We calculated the gap between filled and empty levels and maximum shift of a host atom of 13 point defects in crystals that contain phosphorus with PBEsol. The runs were done in VASP. The table below collects the results.

<table>
<tr><th>crystal</th><th>crystal structure</th><th>defect</th><th>gap between filled and empty levels (eV)</th><th>max. shift of a host atom (Å)</th></tr>
<tr><td>Al2Ga2AsP3</td><td>Pm</td><td>Al-on-Ga antisite (site 4 of 4), cell of 32 atoms</td><td>1.18</td><td>0.0</td></tr>
<tr><td>AlGaIn4As2P4</td><td>C222</td><td>As-on-P antisite, cell of 24 atoms</td><td>0.60</td><td>0.1</td></tr>
<tr><td>Ga6AsP5</td><td>P3m1</td><td>As-on-P antisite (site 2 of 5), cell of 36 atoms</td><td>1.26</td><td>0.1</td></tr>
<tr><td>Ga2AsP</td><td>P3m1</td><td>P-on-As antisite (site 1 of 3), cell of 36 atoms</td><td>0.93</td><td>0.1</td></tr>
<tr><td>AlGa4As4P</td><td>R3m</td><td>P-on-As antisite (site 4 of 4), cell of 30 atoms</td><td>0.82</td><td>0.1</td></tr>
<tr><td>GaIn3P4</td><td>R3m</td><td>Li interstitial, cell of 33 atoms</td><td>0.00</td><td>0.1</td></tr>
<tr><td>Ba2SrP2O8</td><td>R-3m</td><td>Sr-on-Ba antisite, cell of 26 atoms</td><td>5.43</td><td>0.1</td></tr>
<tr><td>GaIn3As3P</td><td>Pmm2</td><td>Ga-on-In antisite (next to 3 As and 1 P), cell of 32 atoms</td><td>0.04</td><td>0.1</td></tr>
<tr><td>GaIn4As2P3</td><td>R3m</td><td>In-on-P antisite (site 1 of 3), cell of 30 atoms</td><td>0.00</td><td>0.2</td></tr>
<tr><td>InCuSn2P4</td><td>I-4</td><td>In vacancy, cell of 31 atoms</td><td>0.00</td><td>0.3</td></tr>
<tr><td>GaInP2</td><td>P3m1</td><td>P vacancy (next to 1 Ga and 3 In), cell of 35 atoms</td><td>0.00</td><td>0.4</td></tr>
<tr><td>Al2GaBP3N</td><td>Amm2</td><td>B interstitial, cell of 33 atoms</td><td>0.00</td><td>0.8</td></tr>
<tr><td>AlInAsP</td><td>R3m</td><td>Al vacancy, −1.5% biaxial strain in the (0001) plane, cell of 27 atoms</td><td>0.00</td><td>2.2</td></tr>
</table>

For the 7 crystals that contain indium, the gap between filled and empty levels averages 0.09 eV. For the others, it averages 1.60 eV. Crystals with a larger gap between filled and empty levels tend to have a smaller maximum shift of a host atom. The trend is not strict. The Sr-on-Ba antisite in Ba2SrP2O8 and the Al-on-Ga antisite in Al2Ga2AsP3 run against this trend. The Sr-on-Ba antisite in Ba2SrP2O8 has the larger gap between filled and empty levels (5.43 eV against 1.18 eV). Yet its maximum shift of a host atom is larger (0.1 Å against 0.0 Å).